Computed band gap, ionisation energy, mean nearest-neighbour distance and surface energy of films that contain oxygen

The following table collects the calculated band gap, ionisation energy, mean nearest-neighbour distance and surface energy of 7 films that contain oxygen. The calculations were carried out in CP2K at the PBE+D4 level.

```
crystal       crystal structure    film  band gap (eV)  ionisation energy (eV)  mean nearest-neighbour distance (Å)  surface energy (J/m²)
Al2O3(0001)                R-3c   4.3 Å           3.57                     5.5                                 1.74                    2.2
CaSO4(110)                F-43m   6.0 Å           5.01                     7.4                                 1.62                    0.2
MgO(11-20)             P6_3/mmc   5.2 Å           2.86                     5.1                                 2.00                    1.3
Bi2TeO2(101)             I4/mmm  11.5 Å           0.53                     4.0                                 2.45                    0.7
KBrO3(11-20)                R3m   5.9 Å           4.19                     6.6                                 1.92                    0.2
SiO2(001)                rutile   6.7 Å           2.33                     7.0                                 1.71                    3.2
Bi2SeO2(101)             I4/mmm   3.7 Å           1.66                     5.1                                 2.31                    0.6
```

A larger mean nearest-neighbour distance goes, as a rule, with a lower ionisation energy. Of KBrO3(11-20) and Al2O3(0001), it is KBrO3(11-20) that has the larger mean nearest-neighbour distance (1.92 Å, against 1.74 Å for Al2O3(0001)). Its ionisation energy, however, is higher: 6.6 eV against 5.5 eV. With almost equal mean nearest-neighbour distance, at 1.74 Å for Al2O3(0001) and 1.71 Å for SiO2(001), the two crystals differ distinctly in ionisation energy, at 5.5 eV and 7.0 eV respectively. The highest ionisation energy in the table belongs to CaSO4(110), with 7.4 eV, and the lowest to Bi2TeO2(101), with 4.0 eV.